Table of minimum direct gaps for crystals of space group R3m

Below are the minimum direct gaps of 11 crystals of space group R3m. The calculations used SCAN as implemented in VASP. The crystal structures were relaxed with PBEsol before these calculations. The mean atomic mass is not a calculated result. It follows directly from the formula.

| crystal | mean atomic mass (u) | minimum direct gap (eV) |
|---|---|---|
| Pb7Se3S4 | 129.68 | 0.486 |
| MgZn3Cd3Se7 | 79.32 | 1.311 |
| AlIn3As2P2 | 72.90 | 0.699 |
| Al3GaIn3As7 | 72.83 | 0.393 |
| Al4GaSb3P2 | 60.49 | 0.547 |
| AlIn3N4 | 53.43 | 0.394 |
| Al3GaIn3P7 | 50.85 | 1.287 |
| Y2Sc2InN5 | 45.26 | 1.609 |
| InGaZnO4 | 44.85 | 1.632 |
| Y2ScAlN4 | 38.22 | 1.567 |
| AgPO3 | 37.37 | 1.722 |

The mean atomic mass and the minimum direct gap tend to move in opposite directions: a higher mean atomic mass usually comes with a smaller minimum direct gap. MgZn3Cd3Se7 and AlIn3N4 go against this tendency. MgZn3Cd3Se7 has the higher mean atomic mass (79.32 u against 53.43 u), yet its minimum direct gap is larger: 1.311 eV against 0.394 eV.